Table of density and mean nearest-neighbour distance for crystals that contain selenium

Below are the density and mean nearest-neighbour distance of 13 crystals that contain selenium. They were calculated with PBE+D3(BJ). The program was the unnamed code. The mean atomic mass is not a result of the calculations. It follows from the formula of each crystal.

| crystal | structure | mean atomic mass (u) | density (g/cm³) | mean nearest-neighbour distance (Å) |
|---|---|---|---|---|
| W2MoTe3Se3 | Cm | 120.37 | 9.13 | 2.597 |
| HfSe2 | P4_2/nmc | 112.14 | 8.03 | 2.656 |
| HfSnSe4 | P3m1 | 102.18 | 6.71 | 2.695 |
| Ag2Se | antifluorite | 98.24 | 7.73 | 2.739 |
| Hf4TiSe8S2 | P3m1 | 97.18 | 7.01 | 2.620 |
| GaInSe2 | P-3m1 | 85.62 | 5.28 | 2.571 |
| NbPtSe2S2 | P3m1 | 85.01 | 7.27 | 2.481 |
| HfSn2Se3S3 | P3m1 | 83.22 | 5.82 | 2.620 |
| Sn5Se3S7 | P3m1 | 70.33 | 4.98 | 2.624 |
| Ga8Te2SeS5 | P3m1 | 65.77 | 4.57 | 2.429 |
| TiSnSe2S2 | Pm | 64.77 | 4.82 | 2.507 |
| Zr5Se3S7 | P3m1 | 61.16 | 4.50 | 2.590 |
| VMnSe2S2 | P-6m2 | 54.66 | 5.25 | 2.372 |

The table shows a tendency. The mean nearest-neighbour distance mostly grows with the mean atomic mass. Compare W2MoTe3Se3 with Ag2Se. The mean atomic mass is higher for W2MoTe3Se3 (120.37 u against 98.24 u). The mean nearest-neighbour distance is smaller for W2MoTe3Se3 (2.597 Å against 2.739 Å). This runs against the tendency. Among these crystals, the mean nearest-neighbour distance is largest for Ag2Se (2.739 Å). It is smallest for VMnSe2S2 (2.372 Å).